Band gap, density and lattice parameter a of crystals of space group Pnma that contain nitrogen

Here we compare 7 crystals of space group Pnma that contain nitrogen. For each one the table gives the band gap, density and lattice parameter a. The values come from PBEsol calculations in Quantum ESPRESSO 7.5.

<table>
<tr><th>crystal</th><th>band gap (eV)</th><th>density (g/cm³)</th><th>a (Å)</th></tr>
<tr><td>Ta2N3</td><td>0.0</td><td>13.7</td><td>8.162</td></tr>
<tr><td>LiFeNO4</td><td>0.0</td><td>3.7</td><td>9.772</td></tr>
<tr><td>Ca3AsN</td><td>0.8</td><td>3.3</td><td>6.646</td></tr>
<tr><td>Ca3PN</td><td>1.2</td><td>2.7</td><td>6.655</td></tr>
<tr><td>CaLiN</td><td>1.5</td><td>2.4</td><td>8.403</td></tr>
<tr><td>LiMgN</td><td>2.3</td><td>2.4</td><td>7.155</td></tr>
<tr><td>CsCSN</td><td>4.2</td><td>3.1</td><td>7.931</td></tr>
</table>

As a rule, a higher density comes with a smaller band gap. The rule is a tendency, not a law. An exception is CsCSN against CaLiN. Its density is higher (3.1 g/cm³ against 2.4 g/cm³), yet its band gap is larger (4.2 eV against 1.5 eV).